For 8 crystals of space group Immm that contain nitrogen, the table gives the lattice parameter a and lattice parameter b. These are calculated values, obtained with PET-MAD-S 1.6 in UPET 0.3.1.

```
crystal	a (Å)	b (Å)
Y2InN3	3.41	4.865
Zr2NbN3	3.21	4.543
Sc2Ga2InN5	3.12	4.496
Zr2HfTi2N5	3.15	4.472
Sc2Al2InN5	3.07	4.440
Sc2AlN3	3.05	4.431
HfTi2N3	3.07	4.358
AlGa2N3	2.94	4.159
```

The lattice parameter a is largest for Y2InN3, with 3.41 Å, and smallest for AlGa2N3, with 2.94 Å. As a rule, the lattice parameter b is larger where the lattice parameter a is larger, with some exceptions. The trend does not hold for Zr2HfTi2N5 and Sc2Ga2InN5. With 3.15 Å against 3.12 Å, Zr2HfTi2N5 has the larger lattice parameter a, and still its lattice parameter b, at 4.472 Å, is smaller than that of Sc2Ga2InN5, at 4.496 Å. If we split the table, the 3 crystals that contain aluminium come to a mean lattice parameter a of 3.02 Å, compared with 3.19 Å for the remaining ones.

Whether all of these crystals can actually be made is not something these calculations tell us. Some exist only on paper.